Computed volume per atom and density of states near the Fermi level for a set of crystals of four elements

The following data cover 13 crystals of four elements. For each crystal they give the volume per atom and density of states near the Fermi level, calculated with PBE in Quantum ESPRESSO 7.5.

| crystal | structure | volume per atom (Å³) | DOS within 0.2 eV of the Fermi level (states/eV per atom) |
|---|---|---|---|
| Ba2NbPO6 | P4/mmm | 13.91 | 0.1 |
| B3SbAsN | P3m1 | 12.93 | 0.1 |
| BaSrTi2S6 | P4/mmm | 22.17 | 0.3 |
| NbW2CN2 | P-6m2 | 10.57 | 0.3 |
| HfTaNbC3 | I4mm | 11.64 | 0.3 |
| Ti4AlCN4 | R3m | 9.57 | 0.3 |
| Ni2Pd2SiGe3 | Pm | 14.80 | 0.3 |
| K2FeCuBr6 | P4/mmm | 28.74 | 0.5 |
| Sr2CuWS6 | Fm-3m | 21.69 | 0.5 |
| La2MgCrO6 | R-3 | 12.00 | 0.5 |
| TiNb2CN2 | P-6m2 | 10.79 | 0.7 |
| TiGaCoNi | P4mm | 12.88 | 0.7 |
| Cs2IrI3Cl3 | R3m | 39.40 | 0.8 |

Knowing the density of states near the Fermi level of a crystal in this table says little about its volume per atom. Calculated with PBE, volumes are usually a little too large. Densities come out slightly too low in consequence.